### A comparison of mean nearest-neighbour distance, density and minimum direct gap in crystals of three elements

For this report, 17 crystals of three elements were studied. Their mean nearest-neighbour distance, density and minimum direct gap, as calculated with AM05 in VASP 6.6.1, are shown in the table. The mean atomic mass in the table is not a result of the calculations. It follows directly from the formula of each crystal.

| crystal | structure | mean nearest-neighbour distance (Å) | density (g/cm³) | minimum direct gap (eV) | mean atomic mass (u) |
|---|---|---|---|---|---|
| Ta3VS10 | Amm2 | 2.233 | 3.931 | 0.36 | 65.3 |
| ZrSn3S8 | R-3m | 2.573 | 4.143 | 0.73 | 58.7 |
| Ga3AsP2 | P3m1 | 2.369 | 4.566 | 1.24 | 57.7 |
| NbAlO4 | P-4m2 | 1.899 | 5.220 | 2.22 | 30.6 |
| Cs2SnCl6 | Fm-3m | 2.749 | 3.250 | 2.84 | 66.4 |
| Ga2CdTe4 | I-4 | 2.666 | 5.614 | 1.14 | 108.9 |
| ScAuSi | half-Heusler | 2.647 | 7.853 | 1.62 | 90.0 |
| Ta2Pb2O7 | Fd-3m | 2.085 | 9.646 | 1.64 | 80.8 |
| BaZnSe2 | P3m1 | 2.622 | 4.485 | 1.07 | 90.2 |
| Ag2ClF | P4/mmm | 2.509 | 6.339 | 2.25 | 67.5 |
| Zr3SnO8 | Pm-3m | 2.198 | 6.598 | 0.42 | 43.4 |
| SiGeO4 | P2_1 | 1.672 | 2.935 | 3.97 | 27.5 |
| LiBiO3 | R-3c | 1.963 | 7.184 | 0.74 | 52.8 |
| TiSiC2 | R3m | 1.927 | 3.580 | 1.35 | 25.0 |
| KLaO2 | R-3m | 2.551 | 4.729 | 3.85 | 52.5 |
| CaGeN2 | R-3m | 1.901 | 3.312 | 1.69 | 35.2 |
| MgZn3O4 | P3m1 | 1.977 | 4.951 | 1.22 | 35.6 |

As a rough trend, the mean atomic mass is higher for crystals whose mean nearest-neighbour distance is larger. An exception is KLaO2: its mean nearest-neighbour distance is larger than that of Ta2Pb2O7 (2.551 Å against 2.085 Å), yet its mean atomic mass is lower (52.5 u against 80.8 u). Of the crystals in the table, Cs2SnCl6 has the largest mean nearest-neighbour distance, at 2.749 Å, and SiGeO4 has the smallest mean nearest-neighbour distance, at 1.672 Å.